These are my PET-MAD-S 1.6 results from UPET 0.3.1 for 7 crystals of space group P2/m that contain arsenic, listing the lattice parameter b, lattice parameter a and transverse speed of sound of each.

```
crystal,b (Å),a (Å),transverse speed of sound (km/s)
RuOsAs4,3.043,5.4368,3.6
Al3SbAs2,3.821,6.6591,2.8
Mg3SbAs,4.420,6.9940,2.2
CaZn2AsP,3.893,4.5149,2.5
Na2LiAs3S6,3.771,6.3469,3.2
In3SbAs2,4.109,7.1362,2.1
NaLiSn4As4,3.993,6.9353,1.9
```

As a rough trend, the entries with a larger lattice parameter b have a lower transverse speed of sound. I'd point to Mg3SbAs and NaLiSn4As4 as one exception. The lattice parameter b is 4.420 Å for Mg3SbAs and 3.993 Å for NaLiSn4As4, while the transverse speed of sound is 2.2 km/s for Mg3SbAs and 1.9 km/s for NaLiSn4As4, so the transverse speed of sound of Mg3SbAs is higher despite its larger lattice parameter b. Of all the entries, RuOsAs4 comes out with the highest transverse speed of sound (3.6 km/s), while the lowest transverse speed of sound belongs to NaLiSn4As4 (1.9 km/s).